### Comparing Fermi velocity and density of states near the Fermi level across crystals of space group P-6m2 that contain copper

In this section we compare 6 crystals of space group P-6m2 that contain copper. With optB88-vdW in VASP 6.6.1, we calculate their Fermi velocity and density of states near the Fermi level, which the table lists. For the geometry, we rely on a prior relaxation with PBEsol. The formula of each crystal fixes its mean atomic mass, so this column is not a result of the calculations.

| crystal | mean Fermi velocity (×10⁵ m/s) | mean atomic mass (u) | DOS within 0.2 eV of the Fermi level (states/eV per atom) |
|---|---|---|---|
| Cu3Pt | 8.646 | 96.43 | 0.3 |
| Cu3Ru | 4.602 | 72.93 | 0.7 |
| InCuPd2 | 5.400 | 97.80 | 0.2 |
| CoCu3 | 4.458 | 62.39 | 0.6 |
| CuPd2Sb | 6.690 | 99.54 | 0.5 |
| CuPd2Sn | 6.458 | 98.77 | 0.4 |

At 8.646 ×10⁵ m/s, the Fermi velocity of Cu3Pt is the highest Fermi velocity in the table. The lowest Fermi velocity belongs to CoCu3, with 4.458 ×10⁵ m/s. The Fermi velocity and the mean atomic mass mostly rise together: a higher Fermi velocity usually comes with a higher mean atomic mass. Compared with CuPd2Sn, Cu3Pt goes against the trend. It has a higher Fermi velocity, 8.646 ×10⁵ m/s instead of 6.458 ×10⁵ m/s, and still its mean atomic mass of 96.43 u is lower than the 98.77 u of CuPd2Sn.